**Results for crystals that contain tin: volume per atom and band gap**

We calculate volume per atom and band gap for 14 crystals that contain tin with RPBE, running SIESTA 5.4.2, and list the results below. The mean atomic mass is not a calculated result. It follows directly from the formula.

| crystal | structure | volume per atom (Å³) | mean atomic mass (u) | band gap (eV) |
|---|---|---|---|---|
| SnBi | Cmce | 31.941 | 163.84 | 0.000 |
| Si2SnO6 | C2 | 14.860 | 30.10 | 3.011 |
| Si3Sn | Imm2 | 24.463 | 50.74 | 0.206 |
| Sn2SN2 | P6_3/mmc | 16.211 | 59.50 | 0.000 |
| MgZn3SnO6 | R3m | 12.655 | 39.56 | 0.287 |
| SnO2 | I-42d | 22.933 | 50.24 | 2.233 |
| WSnO5 | Pm | 14.237 | 54.65 | 0.795 |
| Si7Sn | R3 | 20.368 | 39.41 | 0.000 |
| ZrSi2SnO8 | Immm | 10.677 | 32.84 | 1.767 |
| Li2AgSn | F-43m | 18.755 | 60.12 | 0.000 |
| CuAg2Sn | Pmmn | 18.750 | 99.50 | 0.000 |
| Si6GeSnO16 | C2 | 15.231 | 25.66 | 3.597 |
| SnC | zinc blende | 17.121 | 65.36 | 0.672 |
| MgSnAs2 | R3m | 30.207 | 73.21 | 0.000 |

The table shows the band gap mostly running against the mean atomic mass: higher mean atomic mass, smaller band gap. SnC and Si7Sn do not fit the tendency. With the higher mean atomic mass (65.36 u against 39.41 u), SnC still has the larger band gap (0.672 eV against 0.000 eV). We split the table: 6 crystals contain oxygen and average 1.948 eV for the band gap, the remaining ones 0.110 eV.